Transverse speed of sound, lattice parameter a and longitudinal speed of sound of crystals of space group Pa-3 that contain oxygen

Below are 6 crystals of space group Pa-3 that contain oxygen with their transverse speed of sound, lattice parameter a and longitudinal speed of sound. The values come from PET-OMat-S+D3(BJ) calculations run in UPET.

| crystal | transverse speed of sound (km/s) | a (Å) | longitudinal speed of sound (km/s) |
|---|---|---|---|
| TlHO2 | 1.95 | 5.58 | 4.286 |
| LuHO2 | 2.74 | 5.41 | 5.354 |
| InHO2 | 3.18 | 5.36 | 6.172 |
| ScHO2 | 4.79 | 5.21 | 8.813 |
| SnO2 | 3.73 | 5.15 | 6.766 |
| AlHO2 | 6.31 | 4.78 | 10.580 |

Where the lattice parameter a is larger, the transverse speed of sound is mostly lower. Not every crystal fits. ScHO2 has the larger lattice parameter a (5.21 Å, against 5.15 Å for SnO2) but the higher transverse speed of sound (4.79 km/s, against 3.73 km/s).